The table lists the formation energy, mean nearest-neighbour distance and density of 9 crystals that contain gallium, calculated with PBEsol+D3(BJ) in VASP 6.6.1.

| crystal | formation energy (eV/atom) | mean nearest-neighbour distance (Å) | density (g/cm³) |
|---|---|---|---|
| AlGa2P3 (P6_3mc) | −0.411 | 2.34 | 3.641 |
| GaBP2 (P-4m2) | −0.196 | 2.09 | 3.917 |
| GaAlN2 (Pmn2_1) | −1.135 | 1.89 | 4.827 |
| AlGa2As3 (P6_3mc) | −0.292 | 2.43 | 4.892 |
| GaAlSb2 (Pmn2_1) | −0.031 | 2.62 | 5.041 |
| AlGa2N3 (P6_3mc) | −0.986 | 1.91 | 5.302 |
| GaInSbP (Pmm2) | −0.069 | 2.49 | 5.384 |
| Ga4SbAs3 (P-43m) | −0.194 | 2.46 | 5.556 |
| GaInSbN (Pmm2) | 0.053 | 2.19 | 6.623 |

Crystals with a higher formation energy mostly have a larger mean nearest-neighbour distance as well. The tendency does not hold between GaInSbN and Ga4SbAs3: the formation energy is 0.053 eV/atom for GaInSbN and −0.194 eV/atom for Ga4SbAs3, but the mean nearest-neighbour distance is 2.19 Å for GaInSbN and 2.46 Å for Ga4SbAs3, so GaInSbN has the smaller mean nearest-neighbour distance. GaAlN2 marks the lower end of the formation energy values with −1.135 eV/atom, and GaInSbN the upper end with 0.053 eV/atom.